This log entry collects the net spin moment per atom, work function and surface energy of 15 films with (110) faces that contain cobalt, calculated at the PBEsol level in GPAW 26.7.0.

```
crystal        crystal structure   film  net moment per atom (μB)  work function (eV)  surface energy (J/m²)
CoMoSi(110)         half-Heusler  5.8 Å                       0.0               4.813                  2.282
CoSi(110)              CsCl type  5.8 Å                       0.0               5.024                  1.155
ZrCo2Sn(110)             Heusler  6.6 Å                       0.1               4.150                  1.787
CoNi3B2(110)                Fmm2  5.4 Å                       0.1               4.953                  2.849
AlCo2Pt(110)                Pmmm  8.5 Å                       0.7               4.968                  1.795
CoNiPd2(110)                Pmm2  6.4 Å                       0.9               5.176                  1.863
CoAg(110)                 P4/nmm  5.8 Å                       0.9               4.656                  1.618
MnCo2Si(110)             Heusler  3.9 Å                       1.1               4.752                  2.476
FeCo2Si(110)             Heusler  5.9 Å                       1.2               4.935                  2.251
Co2Pd(110)                I4/mmm  7.4 Å                       1.3               4.936                  2.330
FeCoNiPt(110)               Pmm2  6.3 Å                       1.4               5.242                  2.120
Co(110)                      fcc  4.9 Å                       1.7               4.525                  2.900
Mn2AlCo(110)               F-43m  4.0 Å                       2.1               4.301                  2.819
Mn2CoPd(110)              P4/mmm  6.2 Å                       2.2               4.715                  2.178
Fe3Co(110)                P4/mmm  7.9 Å                       2.4               4.975                  2.793
```

For this set, work function shows no obvious dependence on surface energy. The largest work function in the table belongs to FeCoNiPt(110) (5.242 eV), the smallest work function to ZrCo2Sn(110) (4.150 eV).